## Results for crystals that contain oxygen: band gaps

We calculated band gaps for 16 crystals that contain oxygen. The method was PBEsol and the program was SIESTA. The results are collected in the table below. The atomic positions and cell shapes had already been relaxed with LDA. The present calculations start from those structures. The mean atomic mass is not a calculated result. It follows directly from the formula of each crystal.

```
crystal      structure  band gap (eV)  mean atomic mass (u)
Au4S3O3             C2          0.176                 93.21
WO2             rutile          0.000                 71.95
Hf3SnO8           Amm2          3.021                 65.18
Hf2WMoO8          Cmmm          0.000                 63.73
WSb2O6            Aea2          1.134                 58.15
SrTaNb2O6         Amm2          0.000                 55.04
Ba2Cu3Cl2O4     I4/mmm          0.000                 54.56
BaTiO3            Amm2          2.003                 46.64
HfTiMoO6          P3m1          0.288                 46.48
HfTiGeO6          P3m1          1.566                 43.89
TiIn2CoO6        P-6m2          0.000                 43.24
Zr3TiO8           Pmm2          2.732                 37.46
CaCdNi4O8        F-43m          0.000                 36.80
Zr2SiGeO8          I-4          4.115                 34.26
V2GaO4          spinel          0.000                 33.66
TiO2          P4_2/mnm          1.827                 26.62
```

The band gap and the mean atomic mass show no clear relation in this table. Calculations of this kind do not show whether all of these crystals can be made. Some of them exist only on paper.